# Calculated maximum shift of a host atom and outward shift of the neighbours of point defects in crystals that contain oxygen

The table lists the maximum shift of a host atom and outward shift of the neighbours of 9 point defects in crystals that contain oxygen, calculated with MACE-MPA-0 in MACE.

\begin{tabular}{lrrrr}
\hline
crystal & crystal structure & defect & max. shift of a host atom (Å) & mean outward shift of neighbours (Å) \\
\hline
MgZnO2 & P3m1 & O vacancy (site 4 of 6), cell of 35 atoms & 0.316 & -0.11 \\
MgZn5O6 & P3m1 & Mg-on-Zn antisite (site 1 of 5), cell of 36 atoms & 0.045 & -0.02 \\
Li3Al2GaO6 & C2/m & O vacancy (site 2 of 2), cell of 47 atoms & 0.331 & 0.04 \\
Li6MoGeO8 & P2 & Li vacancy (site 5 of 6), cell of 31 atoms & 0.291 & 0.05 \\
LaY3O6 & P3m1 & La-on-Y antisite (site 3 of 3), cell of 30 atoms & 0.101 & 0.06 \\
ZrHf3O8 & Pmm2 & O vacancy (site 1 of 6), cell of 23 atoms & 0.183 & 0.11 \\
ZrHfO4 & P-4m2 & Zr vacancy, cell of 47 atoms & 0.294 & 0.16 \\
Al2SiO5 & P-1 & Al vacancy (site 4 of 4), cell of 31 atoms & 0.222 & 0.17 \\
BaTiO3 & Pm & Ti vacancy, cell of 29 atoms & 0.437 & 0.21 \\
\hline
\end{tabular}

No clear link between maximum shift of a host atom and outward shift of the neighbours appears in these values. The largest maximum shift of a host atom belongs to the Ti vacancy in BaTiO3 (0.437 Å), the smallest to the Mg-on-Zn antisite in MgZn5O6 (0.045 Å).